# Calculated effective electron mass, band gap and effective hole mass of crystals that contain hafnium

In the table, 11 crystals that contain hafnium are listed together with their effective electron mass, band gap and effective hole mass, obtained from PBE calculations performed in CP2K. The geometries were taken from an earlier relaxation with PBEsol. Unlike the other columns, the mean atomic mass is obtained directly from the composition.

```
crystal              electron mass (mₑ)  band gap (eV)  mean atomic mass (u)  hole mass (mₑ)
HfGe5N8 (R-3m)                    0.163          0.931                    47           0.394
HfAl2PbO6 (P4/mmm)                0.513          2.213                    54           0.449
HfSnPb2O6 (Fm-3m)                 0.272          2.558                    81           0.506
HfSnN2 (Ima2)                     0.432          1.584                    81           0.704
La4Hf3TiO14 (R-3m)                2.064          3.352                    62           0.715
Zr2HfSnSe2O6 (Fmm2)               0.394          1.311                    61           0.727
HfO2 (fluorite)                   0.823          4.047                    70           0.732
BaHfAl2O6 (P4/mmm)                0.511          2.122                    47           1.914
Hf2SiSnO8 (Cmm2)                  0.465          2.861                    53           2.044
LiHfTiBiO6 (R3)                   0.874          2.664                    54           2.265
HfSi2O6 (C2)                      0.554          5.261                    37           3.745
```

- A broad positive relation between band gap and effective electron mass is observed: a larger band gap mostly goes with a larger effective electron mass.
- A counterexample is HfSnPb2O6, whose band gap (2.558 eV) is larger than that of HfSnN2 (1.584 eV) but whose effective electron mass (0.272 mₑ) is smaller than the value for HfSnN2 (0.432 mₑ).
- The effective electron masses range from 0.163 mₑ for HfGe5N8 to 2.064 mₑ for La4Hf3TiO14.